**Calculated maximum zone-centre phonon frequency without LO shift and mean nearest-neighbour distance for crystals that contain indium**

The table lists maximum zone-centre phonon frequency without LO shift and mean nearest-neighbour distance for 14 crystals that contain indium. All values were calculated with PBEsol in the unnamed code.

```json
[
  {"crystal": "Al11InO17", "structure": "P6_3/mmc", "max. phonon at Γ, no LO shift (cm⁻¹)": 1029, "mean nearest-neighbour distance (Å)": 1.83},
  {"crystal": "Al2In3SbN4", "structure": "Cm", "max. phonon at Γ, no LO shift (cm⁻¹)": 653, "mean nearest-neighbour distance (Å)": 2.07},
  {"crystal": "ThIn4C4", "structure": "I4/m", "max. phonon at Γ, no LO shift (cm⁻¹)": 573, "mean nearest-neighbour distance (Å)": 2.27},
  {"crystal": "YSc2InN4", "structure": "P2/m", "max. phonon at Γ, no LO shift (cm⁻¹)": 611, "mean nearest-neighbour distance (Å)": 2.27},
  {"crystal": "AlInP2", "structure": "Pmc2_1", "max. phonon at Γ, no LO shift (cm⁻¹)": 429, "mean nearest-neighbour distance (Å)": 2.41},
  {"crystal": "In6SbAsP4", "structure": "Cm", "max. phonon at Γ, no LO shift (cm⁻¹)": 323, "mean nearest-neighbour distance (Å)": 2.57},
  {"crystal": "In3Ag5Se4", "structure": "Cm", "max. phonon at Γ, no LO shift (cm⁻¹)": 235, "mean nearest-neighbour distance (Å)": 2.62},
  {"crystal": "In4Ni", "structure": "Ccce", "max. phonon at Γ, no LO shift (cm⁻¹)": 193, "mean nearest-neighbour distance (Å)": 2.65},
  {"crystal": "InAgPBr", "structure": "P2/m", "max. phonon at Γ, no LO shift (cm⁻¹)": 267, "mean nearest-neighbour distance (Å)": 2.65},
  {"crystal": "Ti2In", "structure": "P6_3/mmc", "max. phonon at Γ, no LO shift (cm⁻¹)": 275, "mean nearest-neighbour distance (Å)": 2.74},
  {"crystal": "LaInSe3", "structure": "Pnma", "max. phonon at Γ, no LO shift (cm⁻¹)": 202, "mean nearest-neighbour distance (Å)": 2.75},
  {"crystal": "GaIn4Sb5", "structure": "R3m", "max. phonon at Γ, no LO shift (cm⁻¹)": 203, "mean nearest-neighbour distance (Å)": 2.77},
  {"crystal": "GaInSb2", "structure": "C222", "max. phonon at Γ, no LO shift (cm⁻¹)": 153, "mean nearest-neighbour distance (Å)": 2.88},
  {"crystal": "La4InTe3", "structure": "I4/mmm", "max. phonon at Γ, no LO shift (cm⁻¹)": 150, "mean nearest-neighbour distance (Å)": 3.20}
]
```

As a rule, the maximum zone-centre phonon frequency without LO shift is lower in crystals whose mean nearest-neighbour distance is larger. Ti2In and In3Ag5Se4 are an example of an exception. Although the mean nearest-neighbour distance of Ti2In is larger, at 2.74 Å against 2.62 Å, its maximum zone-centre phonon frequency without LO shift is higher, at 275 cm⁻¹ against 235 cm⁻¹.

The comparison of GaIn4Sb5 with In4Ni gives another exception. GaIn4Sb5 reaches the larger mean nearest-neighbour distance of the two, with 2.77 Å for GaIn4Sb5 and 2.65 Å for In4Ni. For maximum zone-centre phonon frequency without LO shift, the value of GaIn4Sb5 is higher, with 203 cm⁻¹ for GaIn4Sb5 and 193 cm⁻¹ for In4Ni. The largest mean nearest-neighbour distance in the table is that of La4InTe3, 3.20 Å. The smallest is that of Al11InO17, 1.83 Å.